## Computed density of states near the Fermi level and work function across films that contain carbon

This table collects calculated density of states near the Fermi level and work function for 12 films that contain carbon, obtained with RPBE in VASP. The crystal structures were relaxed beforehand with a different method, PBEsol.

```
crystal,crystal structure,film,DOS within 0.2 eV of the Fermi level (states/eV per atom),work function (eV)
Mo3PC2(10-10),–,"8 Å, P at the surface",0.65,4.830
MoC(10-10),–,"8 Å, C at the surface",0.40,4.357
Ti2SiC(010),Pmc2_1,9.4 Å,0.62,4.127
TiWC2(11-20),R-3m,9.1 Å,0.37,4.053
TaC(110),rock salt,6.3 Å,0.39,3.994
Hf2SiC(100),Pmn2_1,9.6 Å,0.38,3.916
YNi2B2C(100),I4/mmm,5.3 Å,0.52,3.902
TaSiC2(11-20),R3m,9.6 Å,0.24,3.828
TiTaC2(11-20),R-3m,9.3 Å,0.38,3.818
TaNbC2(11-20),P-6m2,9.1 Å,0.56,3.753
Ta2C(10-10),CdI2 type,13.4 Å,0.63,3.518
Nb2C(10-10),–,"8 Å, Nb at the surface",0.86,3.119
```

The work function ranges from 3.119 eV for Nb2C(10-10) to 4.830 eV for Mo3PC2(10-10). In this table, work function and density of states near the Fermi level show no clear relation.